The following table contains calculated elastic constant C33, density of states near the Fermi level and minimum optical phonon frequency for 12 crystals that contain gallium. The calculations used LDA as implemented in CP2K. The mean atomic mass is determined by the formula and requires no calculation.

```
crystal	C33 (GPa)	mean atomic mass (u)	DOS within 0.2 eV of the Fermi level (states/eV per atom)	min. optical phonon at Γ (cm⁻¹)
GaSbTe2Se (R3m)	42.13	105.1	0.2	35
GaIn2Bi2P (I-4m2)	71.36	124.7	0.1	27
Ga2InBi2P (I-4m2)	76.17	117.2	0.1	25
Al2GaNi2 (P3m1)	345.60	48.2	0.3	159
Al2GaBiAs2 (P3m1)	126.07	80.4	0.0	42
Ga3InTe4 (P3m1)	32.99	104.3	0.0	17
GaInSe3 (R32)	107.45	84.3	0.1	47
LaAlGa (P-6m2)	97.85	78.5	0.6	79
GaCuO2 (P4mm)	52.07	41.3	0.3	103
GaIn2BiP2 (P3m1)	115.00	95.0	0.0	36
GaSe (P6_3/mmc)	33.94	74.3	0.4	12
AlGa2As2N (P3m1)	202.15	55.0	0.1	53
```

Where the minimum optical phonon frequency is higher, the elastic constant C33 is mostly higher too. Although GaCuO2 has a higher minimum optical phonon frequency than GaIn2BiP2 (103 cm⁻¹ and 36 cm⁻¹), its elastic constant C33 of 52.07 GPa is lower than the 115.00 GPa of GaIn2BiP2. In addition, LaAlGa has a higher minimum optical phonon frequency than Al2GaBiAs2 (79 cm⁻¹ and 42 cm⁻¹, respectively) but a lower elastic constant C33 (97.85 GPa and 126.07 GPa, respectively), which constitutes a further exception. Al2GaNi2 has the highest elastic constant C33 in the table, 345.60 GPa. The lowest value, 32.99 GPa, belongs to Ga3InTe4.